# Crystals of space group P2/m: calculated density of states near the Fermi level, lattice parameter b and volume per atom

Listed here are 15 crystals of space group P2/m together with their density of states near the Fermi level, lattice parameter b and volume per atom, as calculated in CP2K 2026.2 at the rev-vdW-DF2 level. The mean atomic mass given for each crystal follows from its formula alone.

```json
[
  {"crystal": "ScTaBi2Cl2", "mean atomic mass (u)": 119, "DOS within 0.2 eV of the Fermi level (states/eV per atom)": 0.46, "b (Å)": 3.26, "volume per atom (Å³)": 25.44},
  {"crystal": "TaWS4", "mean atomic mass (u)": 82, "DOS within 0.2 eV of the Fermi level (states/eV per atom)": 0.52, "b (Å)": 3.28, "volume per atom (Å³)": 18.33},
  {"crystal": "NbAlP2Cl2", "mean atomic mass (u)": 42, "DOS within 0.2 eV of the Fermi level (states/eV per atom)": 0.44, "b (Å)": 3.04, "volume per atom (Å³)": 20.01},
  {"crystal": "TiSnS4", "mean atomic mass (u)": 49, "DOS within 0.2 eV of the Fermi level (states/eV per atom)": 0.19, "b (Å)": 3.57, "volume per atom (Å³)": 21.13},
  {"crystal": "Ti4Si3Ge", "mean atomic mass (u)": 44, "DOS within 0.2 eV of the Fermi level (states/eV per atom)": 0.53, "b (Å)": 3.65, "volume per atom (Å³)": 15.06},
  {"crystal": "NbAlBi2Cl2", "mean atomic mass (u)": 101, "DOS within 0.2 eV of the Fermi level (states/eV per atom)": 0.69, "b (Å)": 3.23, "volume per atom (Å³)": 26.09},
  {"crystal": "InAu2PdSn4", "mean atomic mass (u)": 136, "DOS within 0.2 eV of the Fermi level (states/eV per atom)": 0.45, "b (Å)": 4.44, "volume per atom (Å³)": 24.92},
  {"crystal": "PtWSe4", "mean atomic mass (u)": 116, "DOS within 0.2 eV of the Fermi level (states/eV per atom)": 0.54, "b (Å)": 3.57, "volume per atom (Å³)": 22.08},
  {"crystal": "Ti2NbMoN4", "mean atomic mass (u)": 43, "DOS within 0.2 eV of the Fermi level (states/eV per atom)": 0.47, "b (Å)": 3.03, "volume per atom (Å³)": 10.00},
  {"crystal": "PtWTe4", "mean atomic mass (u)": 148, "DOS within 0.2 eV of the Fermi level (states/eV per atom)": 0.61, "b (Å)": 3.83, "volume per atom (Å³)": 27.41},
  {"crystal": "HfPdSe4", "mean atomic mass (u)": 100, "DOS within 0.2 eV of the Fermi level (states/eV per atom)": 0.23, "b (Å)": 3.77, "volume per atom (Å³)": 23.41},
  {"crystal": "ZrTaS4", "mean atomic mass (u)": 67, "DOS within 0.2 eV of the Fermi level (states/eV per atom)": 0.35, "b (Å)": 3.47, "volume per atom (Å³)": 20.36},
  {"crystal": "WSnTe4", "mean atomic mass (u)": 135, "DOS within 0.2 eV of the Fermi level (states/eV per atom)": 0.51, "b (Å)": 3.80, "volume per atom (Å³)": 30.58},
  {"crystal": "PtWS4", "mean atomic mass (u)": 85, "DOS within 0.2 eV of the Fermi level (states/eV per atom)": 0.47, "b (Å)": 3.41, "volume per atom (Å³)": 18.93},
  {"crystal": "TaPtS4", "mean atomic mass (u)": 84, "DOS within 0.2 eV of the Fermi level (states/eV per atom)": 0.55, "b (Å)": 3.51, "volume per atom (Å³)": 19.62}
]
```

Of the crystals listed, WSnTe4 has the largest volume per atom (30.58 Å³) and Ti2NbMoN4 the smallest (10.00 Å³). As a rule, though not always, a higher mean atomic mass comes with a larger volume per atom. PtWS4 does not follow this pattern: its mean atomic mass is higher than that of TiSnS4 (85 u against 49 u), yet its volume per atom is smaller (18.93 Å³ against 21.13 Å³).